The table below lists the formation energy and Debye temperature of 13 crystals of space group Amm2 that contain platinum. All values were calculated with MACE-MPA-0 in MACE.

| crystal | formation energy (eV/atom) | elastic Debye temperature (K) |
|---|---|---|
| La2Cd3Pt3 | -0.63 | 156 |
| ScNbPt2 | -0.84 | 207 |
| CuAg6Pt7 | -0.02 | 234 |
| NiPt2Ge2 | -0.38 | 265 |
| Pd3PtSi2Ge2 | -0.45 | 298 |
| Al3NiCuPt | -0.51 | 322 |
| Ni2Pd3PtSi3 | -0.65 | 347 |
| Fe3NiPdPt | -0.11 | 367 |
| Fe3CoNiPt | -0.08 | 369 |
| PtWMoSi3 | -0.20 | 369 |
| Ti3PtSi4 | -0.56 | 376 |
| Co3Pd2PtSi3 | -0.51 | 386 |
| Co3PtSi4 | -0.45 | 408 |

The Debye temperature ranges from 156 K for La2Cd3Pt3 to 408 K for Co3PtSi4. For the crystals listed, Debye temperature and formation energy appear to be unrelated.